Oxygen interstitials in crystals that contain selenium: maximum shift of a host atom, maximum gap near the Fermi level and defect formation energy

For 7 oxygen interstitials in crystals that contain selenium the table gives maximum shift of a host atom, maximum gap near the Fermi level and defect formation energy. The numbers were calculated with PBE, run in VASP.

| crystal | crystal structure | defect | max. shift of a host atom (Å) | max. gap near the Fermi level (eV) | defect formation energy (eV) |
|---|---|---|---|---|---|
| Sb4Te3Se3 | Pm | O interstitial, cell of 31 atoms | 0.64 | 0.39 | -0.9 |
| GeSe2 | I-42d | O interstitial, cell of 25 atoms | 0.66 | 1.48 | -0.7 |
| Bi2SeO2 | I4/mmm | O interstitial, cell of 26 atoms | 0.64 | 0.37 | -0.4 |
| PbSe | rock salt | O interstitial, cell of 33 atoms | 0.61 | 0.39 | -0.3 |
| CdSe | zinc blende | O interstitial, cell of 33 atoms | 0.75 | 0.34 | 0.2 |
| ZnSe | zinc blende | O interstitial, cell of 33 atoms | 0.74 | 1.11 | 0.2 |
| MgCd5Se3S3 | P3m1 | O interstitial, cell of 37 atoms | 0.58 | 0.81 | 0.0 |

Knowing the defect formation energy here tells you little about the maximum gap near the Fermi level.